Memo on band gaps of crystals of four elements

The band gaps of 13 crystals of four elements are tabulated below. I obtained them from calculations with HSE06@PBE, carried out in GPAW 26.7.0. The crystal structures were relaxed beforehand with PBE. Mean atomic masses are taken from the formulas, not from the calculations.

```
crystal      structure  band gap (eV)  mean atomic mass (u)
MgGe2TeO6        Fm-3m          3.546                    39
La3YAl4O12       Im-3m          4.991                    40
LuYAl2O6           R32          7.144                    41
Al4GaAs2P3        Imm2          2.111                    42
BaCa7Zn4S12         Pm          3.485                    44
Sr2ZrHfO6         Amm2          5.390                    54
Ba3Zr2HfO9        Cmmm          5.066                    61
ZnCdSeS             Cm          1.904                    72
Ge3TeSeS          P3m1          0.696                    76
Mg2Pb4SeS5        P3m1          1.876                    93
Cs3SbAsBr9        P3m1          2.668                    94
Cs2InAuBr6      Pmn2_1          1.489                   106
Zn2CdHgTe4          Cm          1.049                   119
```

No crystal in the table exceeds LuYAl2O6 in band gap (7.144 eV), and none falls below Ge3TeSeS (0.696 eV). The data show an inverse link between band gap and mean atomic mass, although some crystals may not follow it. One exception is Sr2ZrHfO6: its band gap is larger than that of MgGe2TeO6 (5.390 eV against 3.546 eV), yet its mean atomic mass is higher (54 u against 39 u). Crystals that contain oxygen (5 of them) average 5.227 eV in band gap, while the remaining ones average 1.910 eV.